The following table contains calculated values of maximum zone-centre phonon frequency without LO shift, density of states near the Fermi level and minimum optical phonon frequency for 10 crystals with the Heusler structure that contain tin. The calculations were carried out in VASP 6.6.1 with LDA.

```
crystal  max. phonon at Γ, no LO shift (cm⁻¹)  DOS within 0.2 eV of the Fermi level (states/eV per atom)  min. optical phonon at Γ (cm⁻¹)
LiPd2Sn                                   366                                                       0.39                              123
Li2AgSn                                   366                                                       0.27                               88
LiPdSn2                                   265                                                       0.44                               80
Co2CuSn                                   256                                                       0.78                              197
Ni2CuSn                                   233                                                       0.51                              165
Ni2PdSn                                   229                                                       0.55                              162
Ni2AgSn                                   215                                                       0.52                              153
Ni2AuSn                                   204                                                       0.50                              140
CuPd2Sn                                   187                                                       0.37                              130
CuAu2Sn                                   133                                                       0.26                               82
```

For Co2CuSn, the density of states near the Fermi level is highest in the table, at 0.78 states/eV per atom. For CuAu2Sn, it is lowest, at 0.26 states/eV per atom. As a rule, crystals with a higher density of states near the Fermi level are seen to have a higher minimum optical phonon frequency as well, although there are exceptions. Not all crystals follow the trend, as LiPdSn2 and Li2AgSn show. The density of states near the Fermi level is higher for LiPdSn2 (0.44 states/eV per atom versus 0.27 states/eV per atom), but the minimum optical phonon frequency of LiPdSn2, 80 cm⁻¹, is lower than that of Li2AgSn, 88 cm⁻¹. A single element is replaced by the next one down its group in the series Ni2CuSn 0.51 states/eV per atom, Ni2AgSn 0.52 states/eV per atom, Ni2AuSn 0.50 states/eV per atom. Here the density of states near the Fermi level does not change in one direction throughout.